On the volume per atom and density of crystals of the ReO3 type

The volume per atom and density of 12 crystals of the ReO3 type were calculated with PBEsol by means of VASP. The values are reported in the table below. No calculation enters the mean atomic mass, which is fixed by the formula of each crystal.

\begin{tabular}{lrrr}
\hline
crystal & volume per atom (Å³) & density (g/cm³) & mean atomic mass (u) \\
\hline
AlF3 & 11.7 & 3.0 & 21.0 \\
TiF3 & 14.9 & 2.9 & 26.2 \\
GaF3 & 13.5 & 3.9 & 31.7 \\
AlCl3 & 24.9 & 2.2 & 33.3 \\
YF3 & 20.3 & 3.0 & 36.5 \\
CoCl3 & 23.6 & 2.9 & 41.3 \\
InF3 & 17.8 & 4.0 & 43.0 \\
BiH3 & 17.9 & 4.9 & 53.0 \\
BiF3 & 23.0 & 4.8 & 66.5 \\
WS3 & 24.9 & 4.7 & 70.0 \\
BiCl3 & 38.6 & 3.4 & 78.8 \\
MoSe3 & 29.2 & 4.7 & 83.2 \\
\hline
\end{tabular}

Among the crystals listed, BiCl3 has the largest volume per atom, at 38.6 Å³, whereas the smallest volume per atom, 11.7 Å³, belongs to AlF3. A tendency is seen for the mean atomic mass to increase with the volume per atom: crystals with a larger volume per atom mostly show a higher mean atomic mass. Comparison of AlCl3 with BiH3 shows a departure from this pattern. The volume per atom of AlCl3 is larger (24.9 Å³ compared with 17.9 Å³), whereas its mean atomic mass is lower (33.3 u compared with 53.0 u). In the series AlF3 11.7 Å³, GaF3 13.5 Å³, InF3 17.8 Å³, in which a single element is replaced by the next one down its group, the volume per atom rises at each step.